We calculated the mean nearest-neighbour distance, effective hole mass and effective electron mass of 13 crystals of three elements. The method was r2SCAN+SOC. The program was the unnamed code. The results are collected in the table below.

| crystal | structure | mean nearest-neighbour distance (Å) | hole mass (mₑ) | electron mass (mₑ) |
|---|---|---|---|---|
| VCu3O4 | I-42m | 1.859 | 1.9 | 0.590 |
| Zn3SeS2 | Imm2 | 2.351 | 0.4 | 0.170 |
| ZnBeTe2 | I-42d | 2.505 | 0.2 | 0.349 |
| LaTaO4 | Pbca | 2.033 | 1.5 | 0.593 |
| TiAl2Ru | F-43m | 2.649 | 0.6 | 0.439 |
| InBN2 | R3m | 1.703 | 0.4 | 0.187 |
| ZrIn2F6 | C2/m | 2.125 | 0.9 | 2.112 |
| WSnO5 | Pmc2_1 | 1.844 | 4.7 | 1.249 |
| LiBiO2 | R-3m | 2.366 | 1.2 | 0.400 |
| YB3O6 | Ibam | 1.475 | 2.3 | 0.982 |
| Sc3In2N5 | Immm | 2.253 | 0.6 | 0.344 |
| MgWN2 | P6_3/mmc | 2.129 | 0.4 | 0.478 |
| LaHO | Fddd | 2.406 | 1.2 | 0.570 |

Now compare the effective hole mass with the effective electron mass. Crystals with a larger effective hole mass mostly have a larger effective electron mass as well. This is a tendency, not a strict rule. Take VCu3O4 and ZrIn2F6 as a counterexample. Their effective hole mass values are 1.9 mₑ and 0.9 mₑ. Their effective electron mass values are 0.590 mₑ and 2.112 mₑ. So VCu3O4 has the larger effective hole mass, but its effective electron mass is smaller. Which crystal has the largest effective electron mass? The answer is ZrIn2F6, with 2.112 mₑ. The smallest effective electron mass is found for Zn3SeS2, with 0.170 mₑ.